The table below gives the volume per atom and density of 10 crystals of two elements. All values were obtained from PBEsol calculations carried out in Quantum ESPRESSO.

| crystal | structure | volume per atom (Å³) | density (g/cm³) |
|---|---|---|---|
| V3Sb7 | Im-3m | 21.149 | 7.9 |
| MnRu | WC type | 11.979 | 10.8 |
| Hf3Ti | Imm2 | 20.474 | 11.8 |
| Cd2Rh | P4/mmm | 20.348 | 8.9 |
| PdRu | R-3m | 13.911 | 12.4 |
| Hf2Ge | I4/mcm | 18.836 | 12.6 |
| PdPt | R-3m | 14.734 | 17.0 |
| BiSb | wurtzite | 39.786 | 6.9 |
| InAg | P4/mmm | 19.484 | 9.5 |
| W6Mo | Fmmm | 15.623 | 18.2 |

A larger volume per atom is, on the whole, accompanied by a lower density. Hf2Ge and MnRu depart from this pattern: with 18.836 Å³ against 11.979 Å³, Hf2Ge has the larger volume per atom, yet its density of 12.6 g/cm³ is higher than the 10.8 g/cm³ found for MnRu. Although Hf2Ge has the larger volume per atom, it is the denser of the two because its atoms are heavier on average, 143.20 u against 78.00 u for MnRu. The largest volume per atom in the table is that of BiSb (39.786 Å³), and the smallest is that of MnRu (11.979 Å³).